For 11 crystals that contain titanium, the elastic constant C12 and elastic constant C13 were calculated with PET-OMat-S+D3(BJ) in UPET 0.3.1. The results are listed in the table below. The mean atomic masses are determined by the formulas, not by the calculations.

```json
[
  {"crystal": "TiSi5N8", "structure": "I-4", "mean atomic mass (u)": 21.5, "C12 (GPa)": 222, "C13 (GPa)": 187},
  {"crystal": "Ti2GaNi2P", "structure": "R3m", "mean atomic mass (u)": 52.3, "C12 (GPa)": 101, "C13 (GPa)": 97},
  {"crystal": "ZrTiCo2As2", "structure": "P-4m2", "mean atomic mass (u)": 67.8, "C12 (GPa)": 100, "C13 (GPa)": 95},
  {"crystal": "Li2TiWO6", "structure": "R3", "mean atomic mass (u)": 34.2, "C12 (GPa)": 62, "C13 (GPa)": 80},
  {"crystal": "TiCu2PbSe4", "structure": "I-4", "mean atomic mass (u)": 87.3, "C12 (GPa)": 52, "C13 (GPa)": 52},
  {"crystal": "Li2TiF6", "structure": "P4_2/mnm", "mean atomic mass (u)": 19.5, "C12 (GPa)": 49, "C13 (GPa)": 30},
  {"crystal": "TiSnSeS3", "structure": "P3m1", "mean atomic mass (u)": 57.0, "C12 (GPa)": 39, "C13 (GPa)": 14},
  {"crystal": "TiSn2S6", "structure": "P-3m1", "mean atomic mass (u)": 53.1, "C12 (GPa)": 40, "C13 (GPa)": 13},
  {"crystal": "HfTiS4", "structure": "P3m1", "mean atomic mass (u)": 59.1, "C12 (GPa)": 29, "C13 (GPa)": 13},
  {"crystal": "HfTiS4", "structure": "P-3m1", "mean atomic mass (u)": 59.1, "C12 (GPa)": 29, "C13 (GPa)": 12},
  {"crystal": "TiPbI3Cl3", "structure": "P3", "mean atomic mass (u)": 92.8, "C12 (GPa)": 7, "C13 (GPa)": 2}
]
```

No crystal in the table exceeds the elastic constant C12 of TiSi5N8, which is 222 GPa, and none falls below that of TiPbI3Cl3, which is 7 GPa. As a rule, a higher elastic constant C13 goes with a higher elastic constant C12, though not in every case. TiSnSeS3 and TiSn2S6 run against this tendency. Although the elastic constant C13 of TiSnSeS3 is higher, 14 GPa as against 13 GPa, its elastic constant C12 (39 GPa) is lower than that of TiSn2S6 (40 GPa).